Calculated values of distance to the site's neighbours and change in volume per atom for 11 phosphorus-doped crystals are given below. All runs used MACE-MPA-0 in MACE.

```
crystal    crystal structure                                                              defect  mean distance to neighbours (Å)  change in volume (%)
TiSi4C5                   Cm                                           P-doped, cell of 30 atoms                            1.834                 -1.09
Si3Ge2                  C2/m                                           P-doped, cell of 30 atoms                            2.366                 -0.87
Ba2CuHgS4             P4/mmm                                           P-doped, cell of 32 atoms                            2.343                 -0.70
ZnAlAsSe                 R3m                                           P-doped, cell of 28 atoms                            2.323                 -0.66
SiGe2                   F222    P-doped, −1% biaxial strain in the (110) plane, cell of 30 atoms                            2.400                 -0.41
Si3Sn                    R3m                                           P-doped, cell of 28 atoms                            2.488                 -0.18
CdHgS2                   R3m                                           P-doped, cell of 28 atoms                            2.494                  0.16
PtS                 P4_2/mmc  P-doped, +1.5% biaxial strain in the (001) plane, cell of 32 atoms                            2.321                  0.20
TaNbCN                  P3m1                                           P-doped, cell of 36 atoms                            2.357                  1.84
Ti2CS               P6_3/mmc                                           P-doped, cell of 32 atoms                            2.351                  2.26
Mg3GaInO6                R3m                                           P-doped, cell of 33 atoms                            2.364                  3.55
```

Across these crystals, the change in volume per atom showed no clear dependence on the distance to the site's neighbours. For the 3 crystals that contain carbon, the mean distance to the site's neighbours came to 2.181 Å. For the remaining crystals it came to 2.387 Å. Although the distance to the site's neighbours was almost equal for P-doped Ba2CuHgS4 and P-doped TaNbCN (2.343 Å, 2.357 Å), the change in volume per atom was -0.70 % for P-doped Ba2CuHgS4 and 1.84 % for P-doped TaNbCN. The distance to the site's neighbours was largest for P-doped CdHgS2 (2.494 Å) and smallest for P-doped TiSi4C5 (1.834 Å).